The table gives calculated values for 15 crystals that contain phosphorus. It shows the volume per atom, bulk modulus, density and band gap. We used r2SCAN+rVV10 in VASP for all of them.

```
crystal       structure  volume per atom (Å³)  bulk modulus (GPa)  density (g/cm³)  band gap (eV)
AlGa2SbP2          P3m1                  22.8               75.51            4.250           0.16
AlGaSbP            Pmm2                  24.3               70.02            4.262           0.55
Al3P2N             P3m1                  16.8              109.52            2.590           0.56
InBSbP              R3m                  21.7               79.81            5.319           0.63
In3AsP2            P3m1                  26.3               67.72            5.057           0.65
In4AsP3           P-43m                  26.1               67.47            4.981           0.81
InP            wurtzite                  25.5               70.57            4.751           1.13
BP             wurtzite                  11.6              172.55            2.991           1.14
GaIn3P4           P-43m                  24.0               74.97            4.646           1.26
Al2In2AsP3           Pm                  23.4               77.32            4.003           1.28
BP          zinc blende                  11.6              172.55            2.992           1.40
Ga3As2P           I-4m2                  21.7               79.01            4.977           1.42
Ga3AsP2            P3m1                  20.9               84.83            4.586           1.63
Al3AsP2            P3m1                  21.1               87.34            2.851           1.63
Al3As2P           I-4m2                  21.9               82.70            3.305           1.74
```

The volume per atom and the bulk modulus tend to move in opposite directions. A crystal with a larger volume per atom usually has a lower bulk modulus. The trend does not hold for Al3As2P and Ga3As2P. Al3As2P has a volume per atom of 21.9 Å³ and Ga3As2P one of 21.7 Å³. Still, the bulk modulus of Al3As2P is higher: 82.70 GPa against 79.01 GPa. 3 crystals in the table contain boron. Their mean bulk modulus is 141.64 GPa. The other crystals have a mean bulk modulus of 78.91 GPa. In the series Al3AsP2 87.34 GPa, Ga3AsP2 84.83 GPa, In3AsP2 67.72 GPa, one element moves down its group. The bulk modulus goes down every time.